Crystals of space group Pm that contain selenium: lattice parameter b and lattice parameter a

The table below lists the lattice parameter b and lattice parameter a of 17 crystals of space group Pm that contain selenium, calculated with PET-OMAD-S+D3(BJ) in UPET. Note on the columns: the mean atomic mass is obtained from the formula, not from the calculations.

```
crystal	mean atomic mass (u)	b (Å)	a (Å)
Bi4SeS5	107.52	3.97	6.876
Cd8Se7S	92.76	4.23	6.923
MoTeSe	100.84	3.33	5.773
WMo3Se4S4	76.32	3.17	5.486
BiSb3Te4Se2	124.26	4.15	7.184
Mo4Se3S5	65.08	3.15	5.457
ZnCd3Te2Se2	101.97	4.30	7.070
ZnCdSeS	72.21	3.98	6.978
WMoSe2S2	83.64	3.17	5.494
ZnCd3Se2S2	78.08	4.05	6.733
W4SeS7	86.56	3.13	5.424
W4Se3S5	94.38	3.16	5.475
MgZn2CdSe4	72.92	4.06	7.019
Mo4SeS7	57.27	3.12	5.408
W2Mo2TeSe7	103.33	3.26	5.640
Mo4Se5S3	72.90	3.18	5.512
BiSb6AsSe12	98.11	3.93	6.835
```

The lattice parameter a and the lattice parameter b tend to rise together: where the lattice parameter a is larger, the lattice parameter b is usually larger too. An exception: Bi4SeS5 has a larger lattice parameter a than ZnCd3Se2S2 (6.876 Å and 6.733 Å), but the lattice parameter b of Bi4SeS5, 3.97 Å, is smaller than that of ZnCd3Se2S2, 4.05 Å.